For 14 point defects in crystals that contain zinc, substitution energy and distance to the site's neighbours were computed. The method was PET-MAD-S 1.6+D3(BJ), and the program was UPET. The table shows the results.

| crystal | crystal structure | defect | substitution energy (eV) | mean distance to neighbours (Å) |
|---|---|---|---|---|
| Sc3Zn2InO8 | Cm | Zr-doped, cell of 28 atoms | 1.0 | 2.02 |
| MgZnO2 | Amm2 | Ga-doped, cell of 24 atoms | 1.0 | 2.04 |
| Zn3Cd3TeS5 | P3m1 | Al-doped, cell of 36 atoms | 0.3 | 2.33 |
| Zn5HgSe3S3 | P3m1 | Al-doped, cell of 36 atoms | -0.1 | 2.40 |
| SrZn2As2 | P-3m1 | Si-doped, cell of 30 atoms | 1.9 | 2.45 |
| ZnCdHgTe3 | P1 | As-doped, cell of 36 atoms | 1.0 | 2.48 |
| Cu2ZnSnS4 | I-4 | Cd-doped, cell of 32 atoms | -0.1 | 2.51 |
| Mg3Zn3SeS5 | P3m1 | Au-doped, cell of 36 atoms | 2.8 | 2.52 |
| Zn6SeS5 | P3m1 | Cl-doped, cell of 48 atoms | 0.6 | 2.54 |
| ZnGeP2 | I-42d | Sn-doped, cell of 32 atoms | 1.8 | 2.54 |
| ZnSe | I-4m2 | Bi-doped, −1% biaxial strain in the (001) plane, cell of 32 atoms | 3.0 | 2.59 |
| ZnTe | zinc blende | Au-doped, cell of 32 atoms | 1.6 | 2.69 |
| ZnHg2Te3 | C2 | Ag-doped, cell of 24 atoms | 0.4 | 2.72 |
| ZnCd3Te2Se2 | P3m1 | In-doped, cell of 32 atoms | 0.2 | 2.78 |

No clear link between the substitution energy and the distance to the site's neighbours appears here.